### Table of change in volume per atom, substitution energy and distance to the site's neighbours for gallium-doped crystals that contain antimony

Listed here are change in volume per atom, substitution energy and distance to the site's neighbours for 19 gallium-doped crystals that contain antimony. The values were obtained from calculations with PET-OMat-S in UPET 0.3.1.

```
crystal        crystal structure                      defect  change in volume (%)  substitution energy (eV)  mean distance to neighbours (Å)
CoSbS                     Pmn2_1  Ga-doped, cell of 24 atoms                  3.79                      1.31                             2.60
NaZnSb                    P4/nmm  Ga-doped, cell of 24 atoms                  1.52                      0.16                             2.82
Al3In3SbAs3P2               P31m  Ga-doped, cell of 36 atoms                  0.08                      0.31                             2.54
AlIn2Sb3                    P3m1  Ga-doped, cell of 24 atoms                  0.08                      0.02                             2.76
Al2SbAs                     C222  Ga-doped, cell of 24 atoms                  0.05                      0.16                             2.59
Al8SbAs7                      C2  Ga-doped, cell of 32 atoms                  0.02                      0.23                             2.53
AlSb                 zinc blende  Ga-doped, cell of 32 atoms                 −0.02                      0.03                             2.69
Ti4AlSbC2                  P-6m2  Ga-doped, cell of 32 atoms                 −0.13                     −0.21                             3.03
AlBSb2                       R3m  Ga-doped, cell of 28 atoms                 −0.14                     −0.07                             2.61
La5Sb3                  P6_3/mcm  Ga-doped, cell of 32 atoms                 −0.27                      1.73                             3.37
Cu4SbAs                     P4mm  Ga-doped, cell of 24 atoms                 −0.41                     −0.11                             2.68
Al6InSb7                     R3m  Ga-doped, cell of 56 atoms                 −0.74                     −0.21                             2.68
SnSb                   rock salt  Ga-doped, cell of 32 atoms                 −0.82                      0.49                             3.03
InSb                    wurtzite  Ga-doped, cell of 36 atoms                 −0.97                      0.03                             2.74
Ti4Sb3                     I-43d  Ga-doped, cell of 28 atoms                 −1.39                      0.21                             2.75
AlInSbAs                     R3m  Ga-doped, cell of 28 atoms                 −1.47                     −0.04                             2.59
ZnSnSb2                    I-42d  Ga-doped, cell of 32 atoms                 −1.59                     −0.05                             2.70
Cu2Sb                     P4/nmm  Ga-doped, cell of 24 atoms                 −1.88                      0.09                             2.69
Mg4InSb                     R-3m  Ga-doped, cell of 24 atoms                 −2.42                      0.44                             2.82
```

The distance to the site's neighbours and the change in volume per atom do not appear to be related in any clear way here. For Ga-doped CoSbS and Ga-doped Al2SbAs, the values of distance to the site's neighbours lie close together (2.60 Å, 2.59 Å), whereas those of change in volume per atom do not (3.79 %, 0.05 %).

All defects are taken as neutral. Their energies refer to atoms exchanged with the pure elements.